Below are the formation energy, maximum atomic spin moment and mean nearest-neighbour distance of 16 crystals of space group P2/m. They were calculated with PBEsol. The program was the unnamed code.

| crystal | formation energy (eV/atom) | max. spin moment of an atom (μB) | mean nearest-neighbour distance (Å) |
|---|---|---|---|
| ErNbMo2 | 0.2753 | 2.58 | 2.7505 |
| In4Co7Au | 0.1825 | 1.92 | 2.5475 |
| MnFe5 | 0.0331 | 2.20 | 2.3979 |
| Co3Ni4Pd | 0.0283 | 1.76 | 2.4249 |
| Fe3Cu4Pd3Pt2 | −0.0358 | 3.09 | 2.5740 |
| Cr3MoAs4 | −0.1175 | 2.39 | 2.4729 |
| Cr3RuAs4 | −0.1371 | 2.45 | 2.4884 |
| TaVSe5 | −0.3238 | 0.68 | 2.4266 |
| TiFeTe4 | −0.3580 | 1.09 | 2.6099 |
| FeNiP4 | −0.5701 | 0.57 | 2.2073 |
| NbVAs2Cl2 | −0.6418 | 1.39 | 2.4456 |
| Y2Fe3Ru3Si4 | −0.6519 | 1.39 | 2.4549 |
| VCuI2F | −0.7643 | 1.91 | 2.4032 |
| VCuBr2F | −0.9315 | 1.94 | 2.2940 |
| VCuCl2F | −1.0749 | 1.92 | 2.2103 |
| PrSmO3 | −3.3166 | 5.10 | 2.3113 |

The mean nearest-neighbour distance does not follow the maximum atomic spin moment in any clear way here.